# Crystals that contain lanthanum: Young's modulus and Poisson's ratio

The table lists the Young's modulus and Poisson's ratio of 16 crystals that contain lanthanum, as calculated with PET-OMAD-S in UPET 0.3.1.

| crystal | structure | Young's modulus (GPa) | Poisson's ratio |
|---|---|---|---|
| La3Y | Cu3Au type | 16.0 | 0.4034 |
| La4P3Te | Pm-3m | 55.6 | 0.3830 |
| LaSiGe | P6_3/mmc | 79.7 | 0.3178 |
| La3Ge2N3O4 | I-4m2 | 268.1 | 0.2792 |
| La2PTe | P4/mmm | 52.0 | 0.3685 |
| La2S3 | P-3m1 | 45.2 | 0.3641 |
| LaZn5 | P6/mmm | 99.6 | 0.2871 |
| La4PN3 | Pm-3m | 128.8 | 0.3479 |
| La4As3P | Pm-3m | 48.3 | 0.4039 |
| La2AsP | P4/mmm | 45.3 | 0.4009 |
| LaGe | Pnma | 69.9 | 0.3118 |
| La2YS3 | Immm | 84.5 | 0.3490 |
| LaScAs2 | P4/mmm | 74.1 | 0.3066 |
| NaLaS2 | R-3m | 54.5 | 0.3577 |
| La3YS4 | Pm-3m | 79.0 | 0.3248 |
| LaSb2As3 | P-6m2 | 66.5 | 0.3261 |

In most cases, the Poisson's ratio is lower where the Young's modulus is higher. An exception is formed by La4PN3 and LaScAs2: La4PN3 has the higher Young's modulus (128.8 GPa against 74.1 GPa), yet its Poisson's ratio is higher (0.3479 against 0.3066). With 0.4039, the Poisson's ratio of La4As3P is the highest in the table. That of La3Ge2N3O4, 0.2792, is the lowest. The mean Poisson's ratio is 0.3029 among the 3 crystals that contain germanium and 0.3556 among the others.